The values below are volume per atom and density of 9 crystals of space group I4/m, computed with MACE-MPA-0 as implemented in MACE.

```
crystal    volume per atom (Å³)  density (g/cm³)
VW4N5                      10.1           14.130
Zr4HfO10                   11.3            6.875
Sr2GaSbO6                  12.7            6.045
Sr2CuWO6                   12.9            6.674
La2ScRuO6                  13.0            6.652
Sr2NiTeO6                  13.0            5.846
Sr2ScSbO6                  13.4            5.417
ScTaPb2O6                  13.8            8.889
Tl2Te5                     35.1            7.065
```

The highest density in the table belongs to VW4N5 (14.130 g/cm³), the lowest to Sr2ScSbO6 (5.417 g/cm³). The data give no sign of a clear connection between volume per atom and density. Density equals the mean atomic mass divided by the volume per atom. With mass in u and volume in Å³, multiplying the ratio by 1.6605 gives g/cm³. The mean density is 5.995 g/cm³ among the 4 crystals that contain strontium and 8.722 g/cm³ among the others.